### Table of maximum atomic spin moments for crystals of space group Pmn2_1

I used SIESTA 5.4.2 with PBE to calculate the maximum atomic spin moments of 8 crystals of space group Pmn2_1. The table collects the results. Before the calculations, the crystal structures had been relaxed with PBEsol. The column with the mean atomic mass is taken from the formula, not from the calculations.

| crystal | max. spin moment of an atom (μB) | mean atomic mass (u) |
|---|---|---|
| CuSO4 | 0.34 | 27 |
| TiVO4 | 0.97 | 27 |
| MgCuO2 | 0.46 | 30 |
| FeCoB2 | 1.26 | 34 |
| MnFeP2 | 0.76 | 43 |
| VNiSiGe | 0.80 | 53 |
| Mn2AsP | 1.69 | 54 |
| FeCo2WP2 | 1.95 | 70 |

As a rule, the mean atomic mass and the maximum atomic spin moment rise together in this table, though not in every case. I note MnFeP2 and TiVO4 as one departure from the rule. The mean atomic mass of MnFeP2 (43 u) is higher than that of TiVO4 (27 u), and still its maximum atomic spin moment, 0.76 μB, is smaller than 0.97 μB. A mean maximum atomic spin moment of 0.59 μB is found for the 3 crystals that contain oxygen, against 1.29 μB for the remaining ones. No crystal here has a maximum atomic spin moment above that of FeCo2WP2 (1.95 μB) or below that of CuSO4 (0.34 μB).